# Point defects in crystals that contain tungsten: distance to the site's neighbours, change in volume per atom and density of states near the Fermi level

The distance to the site's neighbours, change in volume per atom and density of states near the Fermi level in this table were calculated for 15 point defects in crystals that contain tungsten with PBE+D3(BJ). The calculations were run in VASP.

| crystal | crystal structure | defect | mean distance to neighbours (Å) | change in volume (%) | DOS within 0.4 eV of the Fermi level (states/eV per atom) |
|---|---|---|---|---|---|
| NbW3Se4S4 | P3m1 | 8.33% P | 2.4393 | −0.5 | 0.224 |
| ReWMo2S8 | Imm2 | 12.5% N | 2.0478 | −3.1 | 0.098 |
| Ta2W2TeSe7 | P3m1 | Br-doped, cell of 36 atoms | 2.6313 | −0.6 | 0.433 |
| NbWSeS3 | P3m1 | Bi-doped, cell of 24 atoms | 2.7247 | 3.9 | 0.280 |
| NbW2MoS8 | Cm | 12.5% P | 2.4196 | −1.3 | 0.394 |
| Nb2W2Se7S | Pm | Br-doped, cell of 24 atoms | 2.6599 | 0.5 | 0.291 |
| VW2MoS8 | Pmm2 | Re-doped, cell of 24 atoms | 2.3950 | −2.0 | 0.244 |
| ZrW3S8 | P-6m2 | Bi-doped, cell of 36 atoms | 2.8854 | 2.4 | 0.268 |
| NbWTe2Se2 | P3m1 | Ta-doped, cell of 24 atoms | 2.6728 | 0.2 | 0.444 |
| NbWS4 | P-6m2 | N-doped, cell of 24 atoms | 2.0203 | −0.7 | 0.407 |
| NbWSe2S2 | P3m1 | 12.5% Cl | 2.5387 | −0.5 | 0.296 |
| TiWTe2S2 | P-6m2 | 12.5% Cl | 2.4199 | −0.4 | 0.468 |
| NbWSe3S | P3m1 | Bi-doped, cell of 24 atoms | 3.0370 | 1.5 | 0.322 |
| HfW3S8 | P-6m2 | Nb-doped, cell of 36 atoms | 2.4602 | 0.5 | 0.200 |
| NbW2MoSe8 | Pmm2 | Ga-doped, cell of 24 atoms | 2.6181 | 2.1 | 0.333 |

The density of states near the Fermi level is highest for TiWTe2S2 with 12.5% Cl and lowest for ReWMo2S8 with 12.5% N, with values of 0.468 states/eV per atom and 0.098 states/eV per atom. In this table, the distance to the site's neighbours and the density of states near the Fermi level show no clear relation to each other. For the 3 crystals in the table that contain tellurium, the mean density of states near the Fermi level comes to 0.448 states/eV per atom. The remaining crystals have a mean of 0.280 states/eV per atom.